Fermi velocity, volume per atom and density of states near the Fermi level calculated for crystals of space group P4/mmm

For this part of the report, 10 crystals of space group P4/mmm were calculated with r2SCAN in VASP 6.6.1, and their Fermi velocity, volume per atom and density of states near the Fermi level are given in the table. The mean atomic mass followed from the formula and was therefore not one of the calculated results.

```
crystal	mean atomic mass (u)	mean Fermi velocity (×10⁵ m/s)	volume per atom (Å³)	DOS within 0.2 eV of the Fermi level (states/eV per atom)
MoSiN2	38	5.95	9.9	0.56
Al2CoCu	44	4.48	12.0	0.45
CuMo	80	5.92	13.6	0.67
WSi2	80	3.52	15.8	0.49
HfGa2Ag	106	7.69	17.1	0.30
AgHgO	108	5.49	18.1	0.39
Nb2PtRu	120	4.55	16.0	0.74
NiHg	130	5.63	15.2	0.60
InAg2Au	132	12.36	18.4	0.27
AgAu	152	12.81	17.4	0.28
```

Of all the crystals in the table, InAg2Au had the largest volume per atom (18.4 Å³), and MoSiN2 had the smallest volume per atom (9.9 Å³). When the crystals were compared, those with a larger volume per atom mostly also had a higher mean atomic mass. This did not hold for HfGa2Ag and NiHg. The volume per atom of HfGa2Ag was larger, 17.1 Å³ against 15.2 Å³, yet its mean atomic mass was lower, 106 u against 130 u. For HfGa2Ag and AgAu, the volume per atom was nearly equal, 17.1 Å³ against 17.4 Å³, yet the mean atomic mass differed clearly, 106 u against 152 u. Averaged over the 4 crystals that contain silver, the volume per atom was 17.8 Å³. For the other crystals it was 13.8 Å³.